Calculated substitution energy and change in volume per atom for a set of point defects in crystals that contain aluminium

This screening covered 16 point defects in crystals that contain aluminium. Their substitution energy and change in volume per atom were computed with HSE06 in the unnamed code and are collected in the table.

```
crystal,crystal structure,defect,substitution energy (eV),change in volume (%)
MnAl12,Im-3,"Re-doped, cell of 52 atoms",-2.71,0.79
TiAlCu2,Heusler,"Ni-doped, cell of 32 atoms",-0.86,-0.55
Al4Bi2O9,Pbam,"Sb-doped, cell of 30 atoms",-0.30,-0.53
Ti3AlC,Pm-3m,"Sn-doped, cell of 35 atoms",0.09,0.57
Nb4Al3,P6/mmm,"Zn-doped, cell of 28 atoms",0.29,-0.27
CaAl2Ni3,P6/mmm,"Sr-doped, cell of 36 atoms",0.46,0.92
AlCu,C2/m,"Cd-doped, cell of 30 atoms",0.51,1.42
Al4Ni3Rh,P4/mmm,"Co-doped, cell of 32 atoms",0.74,-0.30
Ti5Al2C3,R-3m,"Zn-doped, cell of 40 atoms",0.76,0.09
Al3Ni2,P-3m1,"Cu-doped, cell of 45 atoms",0.91,0.47
CaAl2O4,P2_1/m,"Ti-doped, cell of 56 atoms",0.95,1.28
AlCo,CsCl type,"Cu-doped, cell of 32 atoms",1.22,1.12
LiZrAlPd,F-43m,"Na-doped, cell of 32 atoms",1.67,1.21
AlNi,CsCl type,"Sc-doped, cell of 32 atoms",2.47,4.06
BaAl2O4,P6_322,"S-doped, cell of 42 atoms",3.21,4.52
MgAl2O4,Cmcm,"P-doped, cell of 70 atoms",9.75,2.99
```

S-doped BaAl2O4 has the largest change in volume per atom in the set, at 4.52 %, while the smallest change in volume per atom belongs to Ni-doped TiAlCu2, at -0.55 %. Crystals with a larger change in volume per atom tend to have a higher substitution energy as well, though not without exceptions. Re-doped MnAl12 goes against the trend when set beside Co-doped Al4Ni3Rh. Its change in volume per atom is larger, 0.79 % against -0.30 %, while its substitution energy is lower, -2.71 eV against 0.74 eV. Here the defects carry no charge, and the energies refer to atoms taken from or given to the pure elements.